For 12 crystals of three elements, the formation energy, band gap on the k-point mesh and net spin moment per atom were calculated with PBE+U using VASP 6.6.1, and the results are collected in the table below. Zero stands for any gap under 0.1 eV. Unlike the other columns, the mean atomic mass requires no calculation, as it is fixed by the formula.

| crystal | mean atomic mass (u) | formation energy (eV/atom) | gap on the k-point mesh (eV) | net moment per atom (μB) |
|---|---|---|---|---|
| MnCrF5 (C2/c) | 29 | −3.01 | 2.4 | 1.14 |
| Li2FeF5 (C2/c) | 21 | −2.94 | 3.9 | 0.00 |
| FeAs2F12 (I-42d) | 29 | −2.47 | 3.0 | 0.27 |
| Nb2Fe2O7 (Ima2) | 37 | −2.42 | 2.2 | 0.00 |
| MnGa4O7 (Cmcm) | 37 | −2.21 | 1.2 | 0.42 |
| NaCo4F13 (I-4) | 28 | −2.17 | 2.1 | 0.00 |
| Rb4Mn2O5 (C2/c) | 48 | −1.69 | 0.2 | 0.73 |
| FeBi2O4 (P4/ncc) | 77 | −1.60 | 2.1 | 0.00 |
| MnSe2O6 (P2_1/c) | 34 | −1.43 | 1.4 | 0.33 |
| Ni5ReO8 (Cm) | 43 | −1.36 | 0.0 | 0.07 |
| Gd2Ga10Ni (I4/mmm) | 82 | −0.38 | 0.0 | 0.00 |
| Na2GdSi4 (Ima2) | 45 | −0.07 | 0.0 | 1.07 |

Averaged over the 4 crystals that contain manganese, the net spin moment per atom is 0.66 μB. The remaining crystals average 0.18 μB. Sorting by band gap on the k-point mesh does not bring the net spin moment per atom into any recognisable order.